Listed are 9 crystals that contain palladium with their Poisson's ratio and elastic constant C13, each calculated with PBE in the unnamed code.

```
crystal  structure  Poisson's ratio  C13 (GPa)
Mn2Pd        P-3m1             0.26         38
Pd2Si       I4/mmm             0.38        138
HfPdBi        I4mm             0.37         68
Pd2BiAs      P-6m2             0.44         95
PdPtSn2      P-3m1             0.36         81
Pd2SiGe     P4/mmm             0.42        126
LaAl3Pd       I4mm             0.29         68
KPd2As2     P4/mmm             0.29         25
CaPd5       P6/mmm             0.31         80
```

The elastic constant C13 ranges from 25 GPa for KPd2As2 to 138 GPa for Pd2Si. As a tendency, crystals whose Poisson's ratio is higher also have a higher elastic constant C13. The tendency does not hold for Pd2BiAs and Pd2Si: the Poisson's ratio of Pd2BiAs is higher (0.44 against 0.38), but its elastic constant C13, 95 GPa, is lower than that of Pd2Si, 138 GPa.